Films with (111) faces: work function, density of states near the Fermi level and net spin moment per atom

For this table we took 8 films with (111) faces and ran LDA calculations in VASP to get their work function, density of states near the Fermi level and net spin moment per atom. The geometries came from an earlier relaxation with PBEsol.

```
crystal          crystal structure                     film  work function (eV)  DOS within 0.2 eV of the Fermi level (states/eV per atom)  net moment per atom (μB)
MnBe3(111)              Cu3Au type                    7.4 Å                 5.4                                                       0.56                     0.000
TiCo3(111)                       –   8 Å, Co at the surface                 5.1                                                       1.39                     0.623
Ti2Co3Pt3(111)                   –   8 Å, Pt at the surface                 5.6                                                       1.09                     0.326
CoPt3(111)                       –  11 Å, Co at the surface                 5.8                                                       1.53                     0.669
Ti4V2Ni3(111)                    –   10 Å, V at the surface                 4.0                                                       1.42                     0.480
Zn2Co3Pt15(111)                  –  11 Å, Zn at the surface                 5.7                                                       1.36                     0.386
Co(111)                        fcc                   16.0 Å                 5.4                                                       1.11                     1.582
Fe(111)                        bcc                    8.9 Å                 4.4                                                       1.38                     2.136
```

The work functions and net spin moments per atom in the table did not line up in any clear way.